## Maximum zone-centre phonon frequency without LO shift and maximum atomic spin moment for crystals that contain germanium

The following maximum zone-centre phonon frequency without LO shift and maximum atomic spin moment of 13 crystals that contain germanium come from calculations I ran in the unnamed plane-wave code with PBEsol.

| crystal | structure | max. phonon at Γ, no LO shift (cm⁻¹) | max. spin moment of an atom (μB) |
|---|---|---|---|
| SrCoGe2O6 | C2/c | 786.84 | 2.55 |
| TiNi4GeO8 | F-43m | 712.43 | 1.51 |
| Sr2MnGeO6 | P-3m1 | 667.52 | 2.37 |
| Al2Ni9Ge | P4/mmm | 341.47 | 0.23 |
| FeCo3Ge | Cmcm | 300.42 | 2.69 |
| MgMnGe | P4/nmm | 296.08 | 1.96 |
| NiRuGe | P4/nmm | 285.76 | 0.48 |
| MnZnGe | P4/nmm | 284.64 | 1.93 |
| MnNi4Ge3 | Im-3m | 258.24 | 3.34 |
| Ir2SiGe | Heusler | 247.84 | 0.14 |
| Ru2Ge3 | I4/mmm | 238.13 | 0.38 |
| MnCoPtGe | F-43m | 232.01 | 3.56 |
| TaRu2Ge | P4/mmm | 211.77 | 0.00 |

The maximum atomic spin moment is largest for MnCoPtGe and smallest for TaRu2Ge. The maximum zone-centre phonon frequency without LO shift and the maximum atomic spin moment do not follow each other in any clear way here.

Calculations of this kind do not show whether all of these crystals can be made, and some of them exist only on paper.